### Elemental crystals and their density, elastic constant C12, elastic constant C11 and transverse speed of sound

The table lists the density, elastic constant C12, elastic constant C11 and transverse speed of sound of 14 elemental crystals, as calculated with MACE-MPA-0 in MACE.

```
crystal  structure  density (g/cm³)  C12 (GPa)  C11 (GPa)  transverse speed of sound (km/s)
Ac             fcc              8.3         21       54.5                             1.555
Te           Pm-3m              6.5         26       74.0                             1.246
Ge         diamond              5.2         54      112.2                             2.867
Al        P6_3/mmc              2.7         66      119.8                             3.029
Sb           Pm-3m              6.7          7      125.9                             1.895
Si        P6_3/mmc              2.3         58      158.6                             4.840
Pd             fcc             11.4        125      170.7                             2.016
Ta             bcc             16.4        184      240.6                             1.444
V              bcc              6.4        142      270.5                             1.780
Co             fcc              9.0        163      292.7                             3.428
Cr             bcc              7.3         72      461.6                             4.314
Mo             bcc             10.2        203      515.8                             3.278
W              bcc             19.1        259      586.7                             2.812
C          diamond              3.5        169      738.1                            10.732
```

Crystals with a higher elastic constant C12 tend to have a higher elastic constant C11 as well. One departure is seen for Ta, whose elastic constant C12 of 184 GPa is higher than the 72 GPa of Cr, while its elastic constant C11 of 240.6 GPa is lower than the 461.6 GPa of Cr. The elastic constant C12 ranges from 7 GPa for Sb to 259 GPa for W.